Using G0W0@PBEsol in VASP, the band gaps were calculated for 16 crystals that contain gallium, and these values make up the table below. For the structures, I used geometries that had been relaxed earlier with PBE. The mean atomic mass is included for comparison, and it is obtained from the chemical formula rather than from the calculations.

```
crystal	structure	band gap (eV)	mean atomic mass (u)
GaAlN2	R3m	3.865	31.18
Ga3AlAs4	Pm	1.040	66.98
AlGaO3	Cm	5.106	28.94
Ga2O3	R-3c	4.120	37.49
GaAlN2	P-6m2	2.898	31.18
ScAl2GaS6	R3	2.843	36.10
GaP	wurtzite	1.989	50.35
Ga4AsP3	Amm2	1.828	55.84
Ga3As2P	P3m1	1.218	65.00
GaAlAs2	R3m	1.439	61.64
Ga3AlN4	Pm	3.418	36.52
AlGaAsP	R3m	1.876	50.65
Al2GaAsP2	Imm2	2.095	43.43
GaAlSb2	R3m	0.485	85.06
Al2GaN3	P3m1	4.375	27.62
AlGa2N3	P-3m1	2.479	34.74
```

The two ends of the range of band gap are AlGaO3, with the largest band gap of 5.106 eV, and GaAlSb2, with the smallest band gap of 0.485 eV. The mean atomic mass and the band gap appear to be inversely linked, since a higher mean atomic mass generally comes with a smaller band gap in this set.

An example that breaks the trend is Ga2O3, whose mean atomic mass of 37.49 u is higher than the 31.18 u of GaAlN2 (P-6m2), but whose band gap of 4.120 eV is larger than the 2.898 eV of GaAlN2 (P-6m2). This is not the only exception, as the values for Ga3AlN4 and AlGa2N3 show too: at 36.52 u, the mean atomic mass of Ga3AlN4 is higher than the 34.74 u of AlGa2N3, but the band gap of Ga3AlN4, 3.418 eV, is larger than the 2.479 eV of AlGa2N3.